**Calculated transverse speed of sound, bulk modulus and elastic constant C13 of crystals of space group P-6m2**

Here we have 11 crystals of space group P-6m2. For each one, the transverse speed of sound, bulk modulus and elastic constant C13 were calculated with PBEsol in GPAW.

```
crystal,transverse speed of sound (km/s),bulk modulus (GPa),C13 (GPa)
Ba2AuPtAs2,1.944,68,32.92
Y4P2Se3,2.017,62,24.85
Y4As2Se3,2.124,61,26.93
Al2CuPt,2.382,146,114.77
SrLiAs,2.681,41,10.31
VRuGe,2.800,222,79.48
Cr3Ge2,3.113,196,108.45
ZrHf3N4,3.774,281,141.18
ZrMo3N4,3.940,332,223.44
TaW2C3,3.952,373,172.42
ZrNb3N4,4.922,321,163.38
```

Put the bulk modulus next to the transverse speed of sound. Where the bulk modulus is higher, the transverse speed of sound is mostly higher as well. Not every pair follows this. For Ba2AuPtAs2, the bulk modulus is 68 GPa, above the 41 GPa of SrLiAs. But the transverse speed of sound of Ba2AuPtAs2 is 1.944 km/s, which is lower than the 2.681 km/s of SrLiAs.